# The elastic constant C13 and Young's modulus of crystals of three elements

My calculations with SevenNet-0 in SevenNet 0.13.0 gave the elastic constant C13 and Young's modulus of the 14 crystals of three elements shown in the table. Unlike the other columns, the mean atomic mass comes from the formula and not from the calculations.

| crystal | mean atomic mass (u) | C13 (GPa) | Young's modulus (GPa) |
|---|---|---|---|
| KAlTe2 (P3m1) | 80.3 | 10.3 | 11.4 |
| Hg3Se2S (I-4m2) | 132.0 | 39.6 | 27.7 |
| MnRuSn4 (I422) | 105.1 | 61.1 | 38.3 |
| Mg3HgS4 (P3m1) | 50.2 | 35.5 | 48.9 |
| YScTe2 (R-3m) | 97.3 | 52.4 | 55.6 |
| MgBi2O6 (P-42_1m) | 59.8 | 83.5 | 115.0 |
| Sc4InN5 (R3m) | 36.5 | 93.5 | 127.1 |
| Mn2FePt (P4/mmm) | 90.2 | 109.1 | 134.1 |
| NbCo6Mo (P-6m2) | 67.8 | 176.1 | 145.8 |
| NbFe6Si6 (P6/mmm) | 45.9 | 128.2 | 153.3 |
| TaSi2C3 (P3m1) | 45.5 | 132.4 | 214.2 |
| ErVC2 (R-3m) | 60.6 | 145.0 | 221.4 |
| YAlN2 (P4/mmm) | 36.0 | 144.0 | 255.1 |
| TaNbC2 (P4/mmm) | 74.5 | 156.3 | 350.8 |

There is a rough trend in the table. The crystals with a higher elastic constant C13 usually also have a higher Young's modulus. I noticed at least one case that does not fit. With 176.1 GPa, the elastic constant C13 of NbCo6Mo is higher than the 144.0 GPa of YAlN2, but the Young's modulus of NbCo6Mo is lower, at 145.8 GPa against 255.1 GPa. Averaged over the 3 crystals that contain carbon, the Young's modulus is 262.1 GPa. For the remaining crystals the average is 101.1 GPa. At the top of the range for Young's modulus is TaNbC2 with 350.8 GPa, and at the bottom is KAlTe2 with 11.4 GPa.